This table holds net spin moment per atom and mean nearest-neighbour distance for 11 films that contain titanium, each obtained from PBEsol calculations run in the unnamed code.

```
crystal	crystal structure	film	net moment per atom (μB)	mean nearest-neighbour distance (Å)
TiAl2Cu3(100)	–	11 Å, Ti at the surface	0.228	2.5456
Ti2Al3Co3(11-20)	R3m	5.5 Å	0.566	2.4404
TiVGe4(110)	F222	8.5 Å	0.149	2.5223
TiNi2Si3(111)	–	12 Å, Ti at the surface	0.038	2.3179
Ti8V4C3O3(110)	–	7 Å, V at the surface	0.406	2.0367
TiCoGe(10-10)	P-62m	21.1 Å	0.048	2.4287
Ti3Mn3Rh3Ge2Sn(110)	–	13 Å, Sn at the surface	0.203	2.5390
TiCrO4(100)	Pmn2_1	8.7 Å	0.333	1.7843
Ba2TiMnSe6(10-10)	–	12 Å, Se at the surface	0.281	2.6134
Ti3CuAu2(110)	–	7 Å, Cu at the surface	0.441	2.6023
TiCo3(111)	Cu3Au type	10.2 Å	0.723	2.4665
```

In this set, mean nearest-neighbour distance shows no clear dependence on net spin moment per atom. Of all entries, Ba2TiMnSe6(10-10) reaches the largest mean nearest-neighbour distance (2.6134 Å), while TiCrO4(100) has the smallest (1.7843 Å).